For 12 crystals that contain yttrium, we calculated elastic constant C44, elastic constant C12 and Young's modulus with MACE-MPA-0 as implemented in MACE 0.3.16, and the results are collected below.

```
crystal            C44 (GPa)  C12 (GPa)  Young's modulus (GPa)
BaYAu2O5 (P4/mmm)      10.61        106                  71.71
BaY2FeO6 (R-3)         12.26         82                  66.35
YMnBi2 (I4/mmm)        16.78         49                  60.58
Y2Be3As4 (P-6m2)       25.42         44                  83.77
BaYCuRuO5 (P4mm)       28.77        146                 119.74
YTlO3 (R32)            33.70        126                 101.24
Y3Zn2Ag (P4/mmm)       40.85         45                  81.70
YSc3N (Pm-3m)          50.69         48                  91.82
YInN2 (R-3m)           61.38         99                 183.02
YNbSi2O8 (I-4m2)       68.79         61                 196.03
LaYSc2O6 (P-3m1)       78.71        111                 161.71
Y3Sc2AlN6 (P3m1)      117.46        123                 287.89
```

The highest Young's modulus in the table belongs to Y3Sc2AlN6 (287.89 GPa), the lowest to YMnBi2 (60.58 GPa). As a rule, crystals with a higher Young's modulus here also have a higher elastic constant C44, though not every pair follows it.

Look at BaYAu2O5 and YMnBi2 to see that the rule is not strict: BaYAu2O5 has a higher Young's modulus (71.71 GPa against 60.58 GPa), but a lower elastic constant C44 (10.61 GPa against 16.78 GPa). The same thing happens with BaYCuRuO5 and Y3Zn2Ag. Here BaYCuRuO5 has the higher Young's modulus, 119.74 GPa against 81.70 GPa, yet its elastic constant C44 is lower: 28.77 GPa for BaYCuRuO5 and 40.85 GPa for Y3Zn2Ag. If we split the table, the 3 crystals that contain nitrogen average 187.58 GPa in Young's modulus, the remaining ones 104.76 GPa.